### Computed change in volume per atom and distance to the site's neighbours for a set of point defects in crystals that contain niobium

The following table reports calculated change in volume per atom and distance to the site's neighbours for 16 point defects in crystals that contain niobium, obtained with PBE in GPAW.

| crystal | crystal structure | defect | change in volume (%) | mean distance to neighbours (Å) |
|---|---|---|---|---|
| NbWCN | Pmm2 | 25% Bi | 6.285 | 2.428 |
| TiNbSiGe | Pmmm | 25% Ta | -0.079 | 2.858 |
| ZrNbC2 | R-3m | 25% Sc | -0.632 | 2.324 |
| HfNbAlC | P-3m1 | 25% Sc | 0.398 | 2.269 |
| Nb4AlC3 | P6_3/mmc | 16.7% Zn | -0.077 | 3.019 |
| NbPbS2 | P6_3/mmc | 25% Se | 2.902 | 2.599 |
| Ti3NbAl2C2 | P3m1 | Cl-doped, cell of 32 atoms | 1.670 | 2.295 |
| Ta2Nb2AsP3 | C2 | 25% Hf | 1.634 | 2.615 |
| TaNbP2 | Cm | 16.7% Mo | -0.861 | 2.513 |
| Nb3B4 | Immm | 6.67% Cr, −2% biaxial strain in the (001) plane | -0.578 | 2.402 |
| Nb3Ga | Pm-3n | Pb-doped, cell of 32 atoms | 1.559 | 2.997 |
| NaNbO3 | R3c | Mo-doped, cell of 30 atoms | -1.335 | 1.895 |
| KNbH3 | R-3m | Ti-doped, −1% biaxial strain in the (111) plane, cell of 35 atoms | -0.112 | 1.977 |
| TaNb3 | Fm-3m | V-doped, cell of 32 atoms | -0.755 | 2.812 |
| ZrNb2C3 | P-3m1 | 8.33% O | 0.016 | 2.372 |
| HfNbGa4 | Pmmm | W-doped, cell of 36 atoms | -0.366 | 2.954 |

Of all entries, the change in volume per atom is largest for NbWCN with 25% Bi, at 6.285 %, and smallest for Mo-doped NaNbO3, at -1.335 %. The change in volume per atom does not follow the distance to the site's neighbours in any clear way across the table.